**The effective hole mass and mean nearest-neighbour distance of crystals that contain tin**

We calculate the effective hole mass and mean nearest-neighbour distance of 13 crystals that contain tin with r2SCAN+rVV10 in VASP 6.6.1, and the following table reports the results. The column of mean atomic masses follows from the formulas and owes nothing to the calculations.

| crystal | structure | hole mass (mₑ) | mean atomic mass (u) | mean nearest-neighbour distance (Å) |
|---|---|---|---|---|
| PtSnSe2S2 | C2/m | 0.411 | 89.3 | 2.4791 |
| HfSnSe3S | P3m1 | 0.294 | 94.4 | 2.6470 |
| SnBiSbTe4 | C2/m | 0.156 | 137.1 | 3.0593 |
| Ba2TiSnO6 | P4/mmm | 1.140 | 53.7 | 2.1699 |
| HfSnS4 | P3m1 | 0.930 | 70.9 | 2.5537 |
| SnCl2 | Pnma | 1.304 | 63.2 | 2.6780 |
| SnO2 | rutile | 1.401 | 50.2 | 2.0545 |
| SnPbF4 | P4/nmm | 2.315 | 67.0 | 2.2762 |
| ZnSnSe2 | P-6m2 | 0.416 | 85.5 | 2.5467 |
| Sn3O4 | P2_1/c | 2.464 | 60.0 | 2.0696 |
| NaYSn2O6 | P4/mmm | 1.625 | 44.5 | 2.1510 |
| PtSnS4 | P2/m | 0.860 | 73.7 | 2.4253 |
| GeSnSeS | P2_1/m | 0.326 | 75.6 | 2.5222 |

A larger effective hole mass tends to go with a lower mean atomic mass in this table. Compare SnPbF4 with Ba2TiSnO6. The effective hole mass of SnPbF4 is larger (2.315 mₑ against 1.140 mₑ), while its mean atomic mass is higher (67.0 u against 53.7 u).

The tendency fails again for Sn3O4 and SnO2. Sn3O4 has the larger effective hole mass, 2.464 mₑ against 1.401 mₑ, while its mean atomic mass of 60.0 u remains higher than the 50.2 u we find for SnO2. The effective hole mass spans a range from 0.156 mₑ for SnBiSbTe4 to 2.464 mₑ for Sn3O4. The mean effective hole mass is 0.362 mₑ among the 4 crystals that contain selenium and 1.355 mₑ among the others.